Crystals with the cubic perovskite structure that contain oxygen and their calculated elastic constant C12 and lattice parameter a

The table below lists the elastic constant C12 and lattice parameter a of 13 crystals with the cubic perovskite structure that contain oxygen. All values were calculated with rigid-ion Morse in LAMMPS.

```
crystal,C12 (GPa),a (Å)
BaSiO3,189,3.842
BaGeO3,160,3.916
SrGeO3,158,3.828
CaGeO3,156,3.747
BaTiO3,131,4.003
SrTiO3,126,3.923
CaTiO3,122,3.848
MgTiO3,111,3.811
BaSnO3,98,4.125
SrSnO3,89,4.068
BaZrO3,83,4.196
CaSnO3,81,4.014
SrZrO3,72,4.159
```

As a rule, where the lattice parameter a is larger, the elastic constant C12 is lower. The tendency does not hold for BaGeO3 compared with MgTiO3. With 3.916 Å its lattice parameter a is larger than the 3.811 Å of MgTiO3, while its elastic constant C12 of 160 GPa is higher than 111 GPa. BaSiO3 and CaTiO3 have nearly the same lattice parameter a, 3.842 Å and 3.848 Å, but clearly different elastic constant C12: 189 GPa against 122 GPa. The 3 crystals that contain germanium have a mean elastic constant C12 of 158 GPa, the others one of 110 GPa.